Below are 11 crystals of the CdI2 type. Their lattice parameter a, product of resistivity and mean free path, density and c-axis phonon-limited resistivity at 300 K come from r2SCAN calculations run in the unnamed plane-wave code.

| crystal | a (Å) | resistivity × mean free path (×10⁻¹⁶ Ω m²) | density (g/cm³) | c-axis phonon-limited resistivity at 300 K (μΩ cm) |
|---|---|---|---|---|
| Ta2Si | 3.3372 | 18.26 | 12.3 | 28 |
| Ti2O | 2.9530 | 16.24 | 5.1 | 12 |
| CoTe2 | 3.7637 | 15.68 | 7.5 | 51 |
| NiTe2 | 3.8613 | 15.46 | 7.5 | 27 |
| PdTe2 | 4.0651 | 14.19 | 8.0 | 27 |
| Hf2C | 3.2798 | 13.68 | 12.4 | 45 |
| Hf2N | 3.2268 | 11.91 | 13.2 | 38 |
| Ag2O | 3.1750 | 11.39 | 9.0 | 37 |
| TaW2 | 4.5265 | 9.08 | 18.5 | 4 |
| Cu2Ir | 2.6395 | 7.87 | 14.0 | 8 |
| PtRu2 | 2.7077 | 4.72 | 15.5 | 16 |

No crystal here has a product of resistivity and mean free path above that of Ta2Si, which is 18.26 ×10⁻¹⁶ Ω m², and none has one below that of PtRu2, which is 4.72 ×10⁻¹⁶ Ω m². On the whole, the product of resistivity and mean free path falls as the density rises: where the density is higher, the product of resistivity and mean free path tends to be smaller. This does not hold for Ta2Si against NiTe2. With 12.3 g/cm³ its density is higher than the 7.5 g/cm³ of NiTe2, but its product of resistivity and mean free path is larger: 18.26 ×10⁻¹⁶ Ω m² compared with 15.46 ×10⁻¹⁶ Ω m².